The table below lists the mean nearest-neighbour distance, density of states near the Fermi level and density of 12 crystals that contain nitrogen, calculated with PBE in ABINIT. The mean atomic mass needs no calculation, since it follows from the formula alone.

```
crystal     structure  mean nearest-neighbour distance (Å)  DOS within 0.2 eV of the Fermi level (states/eV per atom)  density (g/cm³)  mean atomic mass (u)
VN        zinc blende                                 1.93                                                      1.134             4.88                    32
VN          rock salt                                 2.06                                                      0.860             6.18                    32
CdNi3N          Pm-3m                                 2.09                                                      0.702             8.75                    60
Ta2NbN3         P-62m                                 2.10                                                      0.127            11.94                    83
CdSiN2          P-6m2                                 2.14                                                      0.463             5.34                    42
MoN         rock salt                                 2.17                                                      0.858             8.95                    55
WN          NiAs type                                 2.19                                                      0.407            16.08                    99
TaW2N3          P-6m2                                 2.21                                                      0.432            15.51                    98
HfN         rock salt                                 2.27                                                      0.313            13.62                    96
Zr3CN             R3c                                 2.29                                                      0.780             6.62                    60
LuN         rock salt                                 2.38                                                      0.028            11.65                    94
MgAuN    half-Heusler                                 2.42                                                      0.292             8.97                    78
```

At the top of the range for density of states near the Fermi level is VN (zinc blende), with 1.134 states/eV per atom. At the bottom is LuN, with 0.028 states/eV per atom. The mean atomic mass and the density of states near the Fermi level broadly move in opposite directions. A crystal with a higher mean atomic mass will usually have a lower density of states near the Fermi level, though not always. Compare WN with Ta2NbN3: WN has the higher mean atomic mass (99 u against 83 u) but the higher density of states near the Fermi level (0.407 states/eV per atom against 0.127 states/eV per atom). A further exception is TaW2N3 compared with MgAuN: TaW2N3 has the higher mean atomic mass (98 u against 78 u), yet its density of states near the Fermi level is higher (0.432 states/eV per atom against 0.292 states/eV per atom).